Density and lattice parameter a computed for a set of crystals of space group Pmm2 that contain silicon

We calculated the density and lattice parameter a of 8 crystals of space group Pmm2 that contain silicon with SevenNet-0. The runs were done in SevenNet. The table below collects the results. The mean atomic mass column requires no calculation. The formula alone determines it.

| crystal | density (g/cm³) | mean atomic mass (u) | a (Å) |
|---|---|---|---|
| SiGeSnPb | 5.762 | 106.66 | 4.32 |
| SiGe | 3.829 | 50.36 | 3.95 |
| ZrTiSiGe | 5.837 | 59.95 | 3.94 |
| ZrSiGe2O6 | 4.750 | 36.06 | 3.88 |
| Zr2HfSiO8 | 6.573 | 43.08 | 3.51 |
| NiPdSiGe | 7.947 | 66.46 | 3.33 |
| CoNiSiGe | 7.396 | 54.59 | 2.93 |
| CoNiSi2 | 6.168 | 43.45 | 2.93 |

We observe an inverse trend between the lattice parameter a and the density. Exceptions may occur. An exception appears for NiPdSiGe and CoNiSi2. Their lattice parameters a are 3.33 Å and 2.93 Å, so the lattice parameter a of NiPdSiGe is larger. Their densities are 7.947 g/cm³ and 6.168 g/cm³, so the density of NiPdSiGe is higher.